### Films that contain tellurium: calculated band gap, mean nearest-neighbour distance and electron affinity

For 10 films that contain tellurium, the band gap, mean nearest-neighbour distance and electron affinity were computed with r2SCAN. The program used was VASP 6.6.1. The table summarises the results.

| crystal | crystal structure | film | band gap (eV) | mean nearest-neighbour distance (Å) | electron affinity (eV) |
|---|---|---|---|---|---|
| Hg2TeSe(11-20) | R3m | 4.6 Å | 1.450 | 2.6501 | 3.925 |
| MgTe(001) | rock salt | 11.9 Å | 1.250 | 2.8723 | 4.025 |
| ZnHg2Te3(010) | Imm2 | 20.6 Å | 0.665 | 2.7067 | 4.493 |
| SrTe(110) | – | 9 Å, Sr at the surface | 2.035 | 3.2459 | 2.337 |
| Bi2TeO2(101) | I4/mmm | 3.8 Å | 1.095 | 2.3088 | 3.607 |
| ZnCdHgTe3(100) | Imm2 | 6.7 Å | 1.457 | 2.7133 | 3.817 |
| BaTeO3(001) | P2_1/m | 13.5 Å | 3.034 | 2.0468 | 2.300 |
| Sn3TeSe2(11-20) | P-3m1 | 8.7 Å | 0.928 | 2.7961 | 3.766 |
| CdAg2SiTe4(100) | I-42m | 6.3 Å | 1.769 | 2.6131 | 3.564 |
| SnPbTeSe(11-20) | R3m | 4.4 Å | 1.358 | 2.8265 | 3.429 |

The mean nearest-neighbour distance does not follow the electron affinity in any clear way here. For SrTe(110) the electron affinity is 2.337 eV and for BaTeO3(001) it is 2.300 eV, almost the same value. The mean nearest-neighbour distance, on the other hand, is 3.2459 Å for SrTe(110) and 2.0468 Å for BaTeO3(001).